Young's modulus, elastic constant C12 and elastic constant C33 in crystals of four elements

I calculated the Young's modulus, elastic constant C12 and elastic constant C33 of 10 crystals of four elements with PBE in the unnamed code, and the table below lists the results.

| crystal | structure | Young's modulus (GPa) | C12 (GPa) | C33 (GPa) |
|---|---|---|---|---|
| Li6WSiS8 | P-42m | 11.75 | 3 | 19.9 |
| Rb2PtBr3Cl3 | R3m | 13.61 | 6 | 18.2 |
| GaInCdSe4 | I-4 | 41.46 | 22 | 42.2 |
| AlGaAg2S4 | I-4 | 57.14 | 53 | 76.0 |
| Zn3HgSeS3 | P3m1 | 66.73 | 44 | 118.0 |
| TiZnCS | R3m | 72.27 | 47 | 101.3 |
| AlGaIn2S6 | R3 | 78.86 | 68 | 129.0 |
| La2ScAlO6 | R3 | 127.70 | 101 | 193.0 |
| LuNbGe2O8 | I-4m2 | 207.62 | 64 | 414.9 |
| ZrNbCN | P3m1 | 374.62 | 155 | 545.1 |

The highest Young's modulus here belongs to ZrNbCN, at 374.62 GPa. At the other end is Li6WSiS8, with 11.75 GPa. On the whole, the Young's modulus is higher where the elastic constant C33 is higher. An exception I find is Li6WSiS8, whose elastic constant C33 (19.9 GPa) is higher than that of Rb2PtBr3Cl3 (18.2 GPa) while its Young's modulus (11.75 GPa) is lower than that of Rb2PtBr3Cl3 (13.61 GPa).